### Distance to the site's neighbours and change in volume per atom for point defects in crystals that contain hafnium

The following table contains calculated distance to the site's neighbours and change in volume per atom for 8 point defects in crystals that contain hafnium. All calculations used PET-MAD-S 1.6 and were run in UPET.

```
crystal    crystal structure                      defect  mean distance to neighbours (Å)  change in volume (%)
HfTi3Si8                Amm2                    12.5% In                             2.89                  5.39
Zr4HfTiN6                 Cm                    16.7% Se                             2.57                 12.11
HfTi6N7               I4/mmm                     7.14% S                             2.55                  5.67
HfTi3CN3              P4/mmm   S-doped, cell of 32 atoms                             2.40                  3.22
Hf3CN2                 P-3m1                    5.56% Pb                             2.49                  2.25
Hf3VN4                  R-3m                    8.33% Zr                             2.26                  0.35
Hf6CN5                  P2/m                    8.33% Sb                             2.37                  2.07
ZrHf3N4               P4/mmm  Ta-doped, cell of 32 atoms                             2.26                 -0.81
```

There is a broad tendency for the distance to the site's neighbours to increase with the change in volume per atom: entries with a larger change in volume per atom mostly show a larger distance to the site's neighbours. The trend does not hold for Zr4HfTiN6 with 16.7% Se and HfTi3Si8 with 12.5% In. The change in volume per atom is larger for Zr4HfTiN6 with 16.7% Se (12.11 %) than for HfTi3Si8 with 12.5% In (5.39 %), but the distance to the site's neighbours of Zr4HfTiN6 with 16.7% Se, 2.57 Å, is smaller than the 2.89 Å of HfTi3Si8 with 12.5% In.